**Table of band gap and effective hole mass for crystals that contain tellurium**

This table covers band gap and effective hole mass for 12 crystals that contain tellurium. The numbers come from calculations. They were run in VASP with AM05. A separate method was used for the structures. They were relaxed with r2SCAN first.

\begin{tabular}{lrrr}
\hline
crystal & structure & band gap (eV) & hole mass (mₑ) \\
\hline
Ge4SnTe5 & Cm & 0.341 & 0.194 \\
Cd4Te3S & Cm & 0.371 & 0.159 \\
Ag2SiTe3 & Cmc2\_1 & 0.447 & 0.500 \\
MgCd5Te4Se2 & P3m1 & 0.454 & 0.219 \\
Cd8Te6SeS & Pmm2 & 0.476 & 0.145 \\
TlAgTe & Pnma & 0.544 & 0.534 \\
Zn4Te3S & Cm & 0.682 & 0.235 \\
AlInCdTe2S2 & C2 & 1.147 & 0.354 \\
Pb2TeO5 & C2/m & 1.595 & 1.496 \\
Pb4TeSO10 & Cm & 1.655 & 1.812 \\
ScAlCdTe2S2 & C2 & 1.662 & 0.808 \\
Mg4Te3S & Cm & 1.910 & 0.510 \\
\hline
\end{tabular}

The top value of the effective hole mass belongs to Pb4TeSO10: 1.812 mₑ. The bottom value belongs to Cd8Te6SeS: 0.145 mₑ. The band gap and the effective hole mass tend to rise together. A larger band gap usually comes with a larger effective hole mass. Some crystals may not follow. Not every pair fits. Mg4Te3S has the larger band gap, 1.910 eV compared with 1.595 eV for Pb2TeO5. Its effective hole mass, 0.510 mₑ, is smaller than the 1.496 mₑ of Pb2TeO5. Pb4TeSO10 and ScAlCdTe2S2 are close in band gap, with 1.655 eV and 1.662 eV. They differ clearly in effective hole mass. The values are 1.812 mₑ and 0.808 mₑ.